Table of ionisation energy, surface energy, mean nearest-neighbour distance and band gap for a set of films that contain mercury

Listed below are the ionisation energy, surface energy, mean nearest-neighbour distance and band gap of 6 films that contain mercury. All values are calculated, with AM05 as the method and SIESTA 5.4.2 as the program.

| crystal | crystal structure | film | ionisation energy (eV) | surface energy (J/m²) | mean nearest-neighbour distance (Å) | band gap (eV) |
|---|---|---|---|---|---|---|
| Hg2TeS(11-20) | R3m | 8.8 Å | 5.107 | 0.2 | 2.58 | 0.99 |
| CdHgTeSe(11-20) | R3m | 6.7 Å | 5.155 | 0.3 | 2.67 | 1.24 |
| TiHgN2(11-20) | P3m1 | 6.9 Å | 4.146 | 1.2 | 1.92 | 1.64 |
| MgCd2HgSe4(010) | Cm | 6.4 Å | 5.670 | 0.3 | 2.61 | 1.70 |
| ZnHgS2(11-20) | R3m | 7.9 Å | 5.739 | 0.3 | 2.36 | 1.74 |
| HgCdTe2(11-20) | P3m1 | 6.9 Å | 5.193 | 0.2 | 2.78 | 1.75 |

The largest band gap in the table belongs to HgCdTe2(11-20) (1.75 eV), the smallest to Hg2TeS(11-20) (0.99 eV). In general, the larger the band gap, the higher the ionisation energy, with some exceptions. TiHgN2(11-20) and Hg2TeS(11-20) form an exception: the larger band gap belongs to TiHgN2(11-20) (1.64 eV, compared with 0.99 eV), whereas its ionisation energy (4.146 eV) is lower than that of Hg2TeS(11-20) (5.107 eV). The 3 crystals that contain tellurium have a mean band gap of 1.33 eV, compared with 1.69 eV for the others.